**Single layers: mean nearest-neighbour distance and energy above the bulk**

This table gathers the mean nearest-neighbour distance and energy above the bulk of 8 single layers, all computed at the PET-OMAD-S+D3(BJ) level with UPET.

```
crystal,mean nearest-neighbour distance (Å),energy above the bulk (J/m²)
Zn2PBr,2.34,0.437
Al2GaInSe6,2.42,0.634
HfTi3N4Cl4,2.14,0.388
Bi2Sb4Te9,2.99,0.764
Sb2Te3,2.99,0.799
ZnBi2Se4,2.74,0.692
ZnCl2,2.26,0.256
BiSb3Te4Se2,2.95,0.710
```

As a rule, though not without exceptions, the mean nearest-neighbour distance rises with the energy above the bulk. The trend fails for HfTi3N4Cl4 against ZnCl2: HfTi3N4Cl4 leads in energy above the bulk (0.388 J/m² against 0.256 J/m²), but its mean nearest-neighbour distance is smaller (2.14 Å against 2.26 Å).